Here we collect 7 point defects in crystals that contain strontium. For each, the density of states near the Fermi level and change in volume per atom were calculated with PBEsol, using SIESTA 5.4.2.

| crystal | crystal structure | defect | DOS within 0.4 eV of the Fermi level (states/eV per atom) | change in volume (%) |
|---|---|---|---|---|
| BaSrNb2O6 | P4/mmm | 16.7% F | 0.361 | 2.49 |
| Sr2HfRuO6 | I4/m | 16.7% N | 0.384 | 0.69 |
| Sr2RuSnO6 | I4/m | 16.7% N | 0.456 | 0.68 |
| SrAg2 | Imma | 12.5% La | 0.461 | −0.61 |
| Sr2AsH | P4/mmm | Si-doped, −1% biaxial strain in the (001) plane, cell of 32 atoms | 0.108 | −0.91 |
| SrLi2 | cubic Laves | La-doped, cell of 48 atoms | 0.828 | −2.00 |
| BaSrSi4 | P2/m | La-doped, cell of 24 atoms | 0.320 | −2.72 |

Knowing the change in volume per atom of a crystal here tells us little about its density of states near the Fermi level. For the 3 crystals that contain oxygen, the mean change in volume per atom comes to 1.29 %. The remaining crystals average −1.56 %.